## A table of minimum direct gaps for crystals that contain tellurium

We used SIESTA with vdW-DF2 to calculate the minimum direct gaps of 7 crystals that contain tellurium. The table shows what came out. The structures we used were relaxed beforehand with a different method, rVV10. The mean atomic mass column is simply worked out from each formula.

| crystal | structure | minimum direct gap (eV) | mean atomic mass (u) |
|---|---|---|---|
| SnSb2Te4 | R-3m | 0.20 | 124.66 |
| GeBi2Te4 | R3m | 0.38 | 143.00 |
| GeBi3SbTe7 | P3m1 | 0.43 | 142.88 |
| InGeBi3Te7 | P3m1 | 0.59 | 142.30 |
| Mo2Te3Se | P3m1 | 0.64 | 108.95 |
| WMo3Te8 | Imm2 | 0.88 | 124.37 |
| MoTe2 | P6_3/mmc | 0.91 | 117.05 |

MoTe2 comes out with the largest minimum direct gap in the table, 0.91 eV, while SnSb2Te4 has the smallest, 0.20 eV. When we compare the mean atomic mass with the minimum direct gap, we see that a higher mean atomic mass usually comes with a smaller minimum direct gap. GeBi3SbTe7 and SnSb2Te4 depart from this pattern. The mean atomic mass is higher for GeBi3SbTe7 (142.88 u) than for SnSb2Te4 (124.66 u), yet the minimum direct gap of GeBi3SbTe7, at 0.43 eV, is larger than the 0.20 eV found for SnSb2Te4. For the 3 crystals in the table that contain molybdenum, the mean minimum direct gap comes to 0.81 eV. For all the others it is 0.40 eV. SnSb2Te4 (124.66 u) and WMo3Te8 (124.37 u) hardly differ in mean atomic mass. Their minimum direct gaps, however, are 0.20 eV and 0.88 eV.